### Calculated density, band gap and mean nearest-neighbour distance for crystals that contain oxygen

Calculations with r2SCAN in VASP gave the density, band gap and mean nearest-neighbour distance for 19 crystals that contain oxygen, which are tabulated below.

| crystal | structure | density (g/cm³) | band gap (eV) | mean nearest-neighbour distance (Å) |
|---|---|---|---|---|
| Ba2InSbO6 | Fm-3m | 7.1 | 1.582 | 2.196 |
| Ti2NbVO8 | Cmm2 | 4.7 | 0.000 | 1.949 |
| SnPbO3 | P4mm | 9.1 | 1.988 | 2.133 |
| Cu2As2O7 | C2/m | 4.8 | 0.705 | 1.729 |
| CuH4Cl2O2 | C2/m | 2.6 | 0.908 | 1.349 |
| ZnI2O6 | P2_1 | 5.2 | 3.658 | 1.847 |
| GeTe2O6 | P2_1/c | 5.1 | 4.434 | 1.884 |
| SrNbTlWO6 | F-43m | 8.5 | 0.000 | 2.159 |
| Re2MoO9 | P4/mmm | 6.3 | 0.000 | 1.876 |
| InHO2 | Pmn2_1 | 6.1 | 2.544 | 1.432 |
| La4PtO8 | Cmmm | 7.7 | 2.248 | 2.142 |
| In2CdSiO6 | P-6m2 | 6.1 | 0.000 | 1.937 |
| TaBi2SbO8 | Cmmm | 8.2 | 0.813 | 2.033 |
| HfTi2MoO8 | Pmmm | 6.1 | 0.000 | 1.992 |
| Ca2ZrRuO6 | P4/mmm | 4.7 | 0.000 | 2.137 |
| SrZrO3 | P4mm | 5.3 | 3.895 | 2.190 |
| KNa2TaNb2O9 | Pm | 5.3 | 2.429 | 2.044 |
| PdPb2O3 | Immm | 10.1 | 0.000 | 2.193 |
| TiSnO4 | P-42_1m | 5.6 | 2.227 | 1.975 |

We found no systematic connection between the density and the band gap here.